The table below lists the volume per atom and formation energy of 11 crystals that contain nitrogen, calculated with PBEsol in VASP.

| crystal | structure | volume per atom (Å³) | formation energy (eV/atom) |
|---|---|---|---|
| TaNbW2C2N2 | Pm | 10.492 | -0.7719 |
| Sc3AlInN5 | P2/m | 10.939 | -1.4122 |
| Ta3Nb2VN6 | P31m | 10.971 | -1.3379 |
| Y2Al3N5 | I4/mmm | 11.213 | -1.3271 |
| YAlN2 | P-3m1 | 11.303 | -1.3844 |
| YSc2N3 | Immm | 12.257 | -1.9685 |
| Ga2In3N5 | Cm | 13.721 | -0.2244 |
| La3GeN3O2 | Fmm2 | 14.404 | -1.9315 |
| Zr8Al4CN3 | P-3m1 | 16.323 | -1.0952 |
| SrCaNF | R3m | 16.809 | -2.0156 |
| Au4NCl | I-4m2 | 17.841 | 0.5771 |

In this table, the volume per atom shows no clear dependence on the formation energy.